**Point defects in crystals that contain tungsten: density of states near the Fermi level and defect formation energy**

This table contains calculated density of states near the Fermi level and defect formation energy for 15 point defects in crystals that contain tungsten. Method: PBEsol. Program: GPAW.

```json
[
  {"crystal": "WSiGe", "crystal structure": "P4/nmm", "defect": "Ge vacancy, cell of 23 atoms", "DOS within 0.4 eV of the Fermi level (states/eV per atom)": 0.360, "defect formation energy (eV)": 1.7},
  {"crystal": "CoWSi4", "crystal structure": "P4/mmm", "defect": "W interstitial, cell of 25 atoms", "DOS within 0.4 eV of the Fermi level (states/eV per atom)": 0.377, "defect formation energy (eV)": 0.8},
  {"crystal": "WMoAs2P2", "crystal structure": "Cm", "defect": "Mo vacancy, cell of 35 atoms", "DOS within 0.4 eV of the Fermi level (states/eV per atom)": 0.278, "defect formation energy (eV)": 2.8},
  {"crystal": "W", "crystal structure": "bcc", "defect": "W interstitial, cell of 33 atoms", "DOS within 0.4 eV of the Fermi level (states/eV per atom)": 0.555, "defect formation energy (eV)": 12.6},
  {"crystal": "WMo2Ge6", "crystal structure": "C2/m", "defect": "Mo-on-Ge antisite (next to 5 Ge and 5 Mo), cell of 27 atoms", "DOS within 0.4 eV of the Fermi level (states/eV per atom)": 0.349, "defect formation energy (eV)": 2.4},
  {"crystal": "Al12W", "crystal structure": "Im-3", "defect": "Al vacancy, cell of 25 atoms", "DOS within 0.4 eV of the Fermi level (states/eV per atom)": 0.425, "defect formation energy (eV)": 1.8},
  {"crystal": "WMoN2", "crystal structure": "Imm2", "defect": "W-on-Mo antisite (site 2 of 2), cell of 24 atoms", "DOS within 0.4 eV of the Fermi level (states/eV per atom)": 0.522, "defect formation energy (eV)": 0.5},
  {"crystal": "Ti2NbWO8", "crystal structure": "Cmmm", "defect": "O vacancy (next to 1 Nb, 1 Ti and 1 W), cell of 23 atoms", "DOS within 0.4 eV of the Fermi level (states/eV per atom)": 0.409, "defect formation energy (eV)": 5.4},
  {"crystal": "W5Ge3", "crystal structure": "P6_3/mcm", "defect": "W vacancy (8-fold site), cell of 31 atoms", "DOS within 0.4 eV of the Fermi level (states/eV per atom)": 0.652, "defect formation energy (eV)": -1.1},
  {"crystal": "ZrWC", "crystal structure": "P3m1", "defect": "Zr vacancy, cell of 26 atoms", "DOS within 0.4 eV of the Fermi level (states/eV per atom)": 0.554, "defect formation energy (eV)": 4.5},
  {"crystal": "TiWSi4", "crystal structure": "F222", "defect": "Si vacancy (next to 9 Si, 3 Ti and 2 W), cell of 35 atoms", "DOS within 0.4 eV of the Fermi level (states/eV per atom)": 0.337, "defect formation energy (eV)": 1.7},
  {"crystal": "NbWSi3Ge", "crystal structure": "Amm2", "defect": "Si vacancy (next to 3 Ge, 3 Nb, 2 Si and 2 W), cell of 35 atoms", "DOS within 0.4 eV of the Fermi level (states/eV per atom)": 0.363, "defect formation energy (eV)": 3.0},
  {"crystal": "W3MoSi8", "crystal structure": "P2/m", "defect": "Si vacancy (site 1 of 4), cell of 23 atoms", "DOS within 0.4 eV of the Fermi level (states/eV per atom)": 0.364, "defect formation energy (eV)": 3.1},
  {"crystal": "YTaW4", "crystal structure": "F-43m", "defect": "Y vacancy, cell of 23 atoms", "DOS within 0.4 eV of the Fermi level (states/eV per atom)": 0.684, "defect formation energy (eV)": 5.5},
  {"crystal": "W2Mo2Si5Ge3", "crystal structure": "Pm", "defect": "Si-on-W antisite (next to 4 Ge and 6 Si), cell of 24 atoms", "DOS within 0.4 eV of the Fermi level (states/eV per atom)": 0.330, "defect formation energy (eV)": 4.1}
]
```

A relation between defect formation energy and density of states near the Fermi level cannot be made out from these values. Splitting the table into the 6 crystals that contain silicon and the rest gives a mean density of states near the Fermi level of 0.355 states/eV per atom for the first group and 0.492 states/eV per atom for the second.

The defects considered carry no charge. Atoms added or removed are exchanged with the pure elements.